# Calculated density and formation energy for crystals of space group R3m that contain arsenic

For 8 crystals of space group R3m that contain arsenic I calculated the density and formation energy with PBE, using Quantum ESPRESSO, and collected the results in the table below.

```
crystal       density (g/cm³)  formation energy (eV/atom)
Ga2AsN                  5.441                      -0.050
AlTlAsP                 5.398                      -0.133
Ga4InAs5                5.123                      -0.308
InBAsP                  4.900                       0.301
AlIn4As2P3              4.585                      -0.288
Al4Ga4As3PN4            4.311                      -0.259
Al2Ga3As3P2             4.058                      -0.448
Al4Ga4AsP3N4            3.909                      -0.337
```

In this set, Ga2AsN has the highest density, 5.441 g/cm³, and Al4Ga4AsP3N4 the lowest, 3.909 g/cm³. Looking down the columns, crystals with a higher formation energy usually also show a higher density. Compare InBAsP with AlTlAsP. Although InBAsP has the higher formation energy, 0.301 eV/atom against -0.133 eV/atom, its density of 4.900 g/cm³ is lower than that of AlTlAsP, 5.398 g/cm³. Another exception: Al4Ga4As3PN4 has a higher formation energy than Ga4InAs5 (-0.259 eV/atom against -0.308 eV/atom), but its density is lower, 4.311 g/cm³ compared with 5.123 g/cm³. The mean density is 4.452 g/cm³ for the 5 crystals that contain aluminium and 5.155 g/cm³ for all the others.